## Computed elastic constant C13, mean nearest-neighbour distance and maximum zone-centre phonon frequency without LO shift of selected crystals of space group R3m

Here we collect calculated elastic constant C13, mean nearest-neighbour distance and maximum zone-centre phonon frequency without LO shift for 6 crystals of space group R3m. The calculations used PET-OMat-S and were run in UPET.

```
crystal	C13 (GPa)	mean nearest-neighbour distance (Å)	max. phonon at Γ, no LO shift (cm⁻¹)
Cu3Ag3Sn2	66.26	2.7449	158.00
Ga2In3As3P2	29.26	2.5299	316.07
FeNi2Pt	113.48	2.5274	273.27
Hf6TaC4N3	150.28	2.2670	682.40
InBSbP	33.29	2.2011	663.27
LuCoNiO4	107.68	1.9750	647.63
```

The maximum zone-centre phonon frequency without LO shift ranges from 158.00 cm⁻¹ for Cu3Ag3Sn2 to 682.40 cm⁻¹ for Hf6TaC4N3. Crystals with a higher maximum zone-centre phonon frequency without LO shift mostly have a smaller mean nearest-neighbour distance, though this is a tendency and not a strict rule. Hf6TaC4N3 and LuCoNiO4 go against this trend. Hf6TaC4N3 has the higher maximum zone-centre phonon frequency without LO shift of the two (682.40 cm⁻¹ against 647.63 cm⁻¹), yet its mean nearest-neighbour distance (2.2670 Å) is larger than that of LuCoNiO4 (1.9750 Å).